## Calculated values for chlorine vacancies in crystals that contain chlorine, defect formation energy and gap between filled and empty levels

Using LDA in VASP, we computed the defect formation energy and gap between filled and empty levels of 6 chlorine vacancies in crystals that contain chlorine. The table summarizes what came out.

| crystal | crystal structure | defect | defect formation energy (eV) | gap between filled and empty levels (eV) |
|---|---|---|---|---|
| Li3ClO | Pm-3m | Cl vacancy, cell of 39 atoms | 4.855 | 0.000 |
| CaClF | P4/nmm | Cl vacancy, +0.75% biaxial strain in the (001) plane, cell of 23 atoms | 4.853 | 0.251 |
| Ba4ICl7 | Pm | Cl vacancy (site 6 of 7), cell of 23 atoms | 4.549 | 0.021 |
| TiBrCl | P4/nmm | Cl vacancy, cell of 23 atoms | 3.501 | 0.284 |
| CrClO | – | Cl vacancy, sheet, cell of 23 atoms | 3.108 | 0.510 |
| CsICl2 | R-3m | Cl vacancy, cell of 31 atoms | 2.031 | 0.483 |

In most rows, a larger gap between filled and empty levels is paired with a lower defect formation energy. Treat this as a tendency, not a rule. A counterexample: the Cl vacancy in CaClF (gap between filled and empty levels 0.251 eV, defect formation energy 4.853 eV) and the Cl vacancy in Ba4ICl7 (gap between filled and empty levels 0.021 eV, defect formation energy 4.549 eV). The gap between filled and empty levels of the Cl vacancy in CaClF is larger, yet its defect formation energy is higher. The largest gap between filled and empty levels in the table belongs to the Cl vacancy in CrClO, and the smallest gap between filled and empty levels belongs to the Cl vacancy in Li3ClO. The defects are neutral, and their energies are for atoms exchanged with the pure elements.